## Outward shift of the neighbours and maximum shift of a host atom of point defects in crystals that contain zirconium

This table gives 8 point defects in crystals that contain zirconium and their outward shift of the neighbours and maximum shift of a host atom. All values come from EAM calculations run in LAMMPS 22 Jul 2025.

| crystal | crystal structure | defect | mean outward shift of neighbours (Å) | max. shift of a host atom (Å) |
|---|---|---|---|---|
| ZrNi5 | F-43m | Ni-on-Zr antisite, cell of 24 atoms | -0.03 | 0.0 |
| Zr | P6/mmm | Zr vacancy (14-fold site), cell of 35 atoms | -0.01 | 0.0 |
| ZrCu4Ag | F-43m | Cu-on-Zr antisite, cell of 24 atoms | -0.02 | 0.1 |
| ZrNi2 | cubic Laves | Ni vacancy, cell of 23 atoms | -0.09 | 0.1 |
| ZrNi3 | P6_3/mmc | Zr vacancy, cell of 23 atoms | -0.11 | 0.2 |
| ZrAl2 | P6_3/mmc | Al vacancy (site 1 of 2), cell of 35 atoms | -0.25 | 0.4 |
| ZrAl3 | I4/mmm | Zr vacancy, cell of 35 atoms | -0.12 | 0.7 |
| Zr2Ta3 | R-3m | Ta vacancy (14-fold site), cell of 34 atoms | -0.14 | 1.5 |

Averaged over the 3 crystals that contain nickel, the maximum shift of a host atom is 0.1 Å. Averaged over the others, it is 0.5 Å. The maximum shift of a host atom and the outward shift of the neighbours tend to move in opposite directions. A larger maximum shift of a host atom usually goes with a smaller outward shift of the neighbours. The Cu-on-Zr antisite in ZrCu4Ag goes against this tendency when set beside the Ni-on-Zr antisite in ZrNi5. Its maximum shift of a host atom is larger (0.1 Å against 0.0 Å). Its outward shift of the neighbours is larger (-0.02 Å against -0.03 Å).